The table below lists the transverse speed of sound, maximum zone-centre phonon frequency without LO shift, elastic constant C44 and basal-plane thermal expansion coefficient at 300 K of 6 crystals of three elements, as calculated with PBEsol in Quantum ESPRESSO 7.5.

```
crystal          transverse speed of sound (km/s)  max. phonon at Γ, no LO shift (cm⁻¹)  C44 (GPa)  basal-plane thermal expansion coefficient at 300 K (×10⁻⁶/K)
BaICl (P4/nmm)                              1.641                                188.84         13                                                         33.06
ZrSiO (P4/nmm)                              4.585                                514.91        103                                                         10.67
ScAlN2 (P4/mmm)                             6.525                                630.26        202                                                         10.41
ZrHfO4 (I4_1/a)                             3.037                                695.43         33                                                          8.70
SrAuO2 (P4/mmm)                             2.349                                560.84         25                                                          7.76
GaAlN2 (R3m)                                4.848                                707.27         95                                                          3.51
```

The highest transverse speed of sound in this set belongs to ScAlN2 (6.525 km/s), and the lowest transverse speed of sound belongs to BaICl (1.641 km/s). For most pairs of crystals in the table, the one whose elastic constant C44 is higher also has the higher transverse speed of sound. One exception is ZrSiO compared with GaAlN2. Although the elastic constant C44 of ZrSiO is higher, at 103 GPa against 95 GPa, its transverse speed of sound of 4.585 km/s is lower than the 4.848 km/s of GaAlN2.